This table collects the calculated outward shift of the neighbours, maximum shift of a host atom and defect formation energy of 9 point defects in crystals that contain antimony. All values come from PET-OMAD-S calculations carried out in UPET.

```
crystal      crystal structure                                                               defect  mean outward shift of neighbours (Å)  max. shift of a host atom (Å)  defect formation energy (eV)
YSb                  rock salt                                         Sb vacancy, cell of 31 atoms                                  0.06                          0.058                         0.822
Ga3SbAsP                  P3m1                                   As-on-P antisite, cell of 24 atoms                                  0.06                          0.064                         0.055
Ga2InSbAs2                P3m1                                  Sb-on-In antisite, cell of 24 atoms                                  0.08                          0.095                         1.440
CaZn2Sb2                 P-3m1                                         Zn vacancy, cell of 29 atoms                                 −0.12                          0.186                         1.067
La2Au3Sb                  Pmm2  Sb vacancy, +1% biaxial strain in the (001) plane, cell of 23 atoms                                 −0.24                          0.295                         1.785
In6SbAs5                    Pm                           In vacancy (site 3 of 6), cell of 23 atoms                                 −0.25                          0.408                         3.157
Ca3Ag3SbAs2              P-62m                                  Ag-on-Ca antisite, cell of 27 atoms                                 −0.04                          0.428                         2.907
AlGa2Sb2As                Imm2                 Ga vacancy (next to 2 As and 2 Sb), cell of 29 atoms                                 −0.33                          0.516                         2.193
Ga2SbAs                    R3m                                         As vacancy, cell of 27 atoms                                 −0.65                          2.587                         2.409
```

The highest defect formation energy in the table belongs to the In vacancy in In6SbAs5, at 3.157 eV, and the lowest to the As-on-P antisite in Ga3SbAsP, at 0.055 eV. On the whole, a larger maximum shift of a host atom goes with a higher defect formation energy. The tendency does not hold for the Ga vacancy in AlGa2Sb2As and the In vacancy in In6SbAs5. Here the crystal with the larger maximum shift of a host atom, the Ga vacancy in AlGa2Sb2As (0.516 Å against 0.408 Å), has the lower defect formation energy (2.193 eV against 3.157 eV).